This brief covers 13 crystals of space group P-6m2. Their refractive index and density, as listed in the table, were calculated with PBEsol in VASP 6.6.1.

| crystal | long-wavelength refractive index | density (g/cm³) |
|---|---|---|
| Rb2Mg2I3Br3 | 1.8 | 3.908 |
| Sc2CuAgO4 | 2.5 | 5.158 |
| Mg4Se3S | 2.2 | 3.229 |
| CsCdCO3F | 1.8 | 4.940 |
| NaSrCO3F | 1.5 | 2.943 |
| Li2Be2SbAs | 3.7 | 3.718 |
| Cs2Mg2I3Br3 | 1.9 | 4.231 |
| ScGaIn2O6 | 2.2 | 5.998 |
| KSrCO3F | 1.5 | 3.062 |
| KSrSiO3F | 1.6 | 2.913 |
| ScAlBi2O6 | 2.4 | 7.116 |
| KCaCO3F | 1.6 | 2.648 |
| KSrGeO3F | 1.6 | 3.333 |

A mean refractive index of 1.6 is found for the 6 entries that contain fluorine, as against 2.4 for the others. A higher refractive index is, for the most part, accompanied by a higher density. The tendency does not hold for Li2Be2SbAs and ScGaIn2O6. Although Li2Be2SbAs has a higher refractive index (3.7, against 2.2 for ScGaIn2O6), its density of 3.718 g/cm³ is lower than the 5.998 g/cm³ of ScGaIn2O6. A further exception concerns Mg4Se3S and Rb2Mg2I3Br3. Mg4Se3S has the higher refractive index (2.2 against 1.8), yet its density (3.229 g/cm³) is lower than that of Rb2Mg2I3Br3 (3.908 g/cm³).